For 8 crystals of 5 elements, the band gap and effective electron mass have been calculated with r2SCAN, using VASP. The results are collected in the table below. All calculations start from structures that had previously been relaxed with PBE. Unlike the other columns, the mean atomic mass was not calculated but derived from the formula.

```
crystal,structure,band gap (eV),mean atomic mass (u),electron mass (mₑ)
MgZn2CdTe2Se2,Cmm2,1.36,85.1,0.133
AlInBAs2P,C222_1,0.77,55.6,0.164
LuAlGaInO6,Cm,2.79,48.2,0.316
K8Ag2Au2BiSb3,Cm,1.32,93.5,0.387
BaCaLuAsO6,F-43m,3.71,52.3,0.394
Na2LiC3N3O3,Cm,4.99,14.9,0.647
ZrAlIn2BO6,R3m,2.74,41.3,0.933
BaSrLi2B6S12,P1,3.19,31.3,1.605
```

Crystals with a larger band gap tend to have a lower mean atomic mass, although the relation is not strict. The comparison of BaCaLuAsO6 with ZrAlIn2BO6 runs against this tendency. Although the band gap of BaCaLuAsO6 is larger, at 3.71 eV compared with 2.74 eV, its mean atomic mass of 52.3 u is higher than the 41.3 u of ZrAlIn2BO6. Taking separately the 4 crystals that contain oxygen, one obtains a mean band gap of 3.56 eV. The other crystals give a mean of 1.66 eV.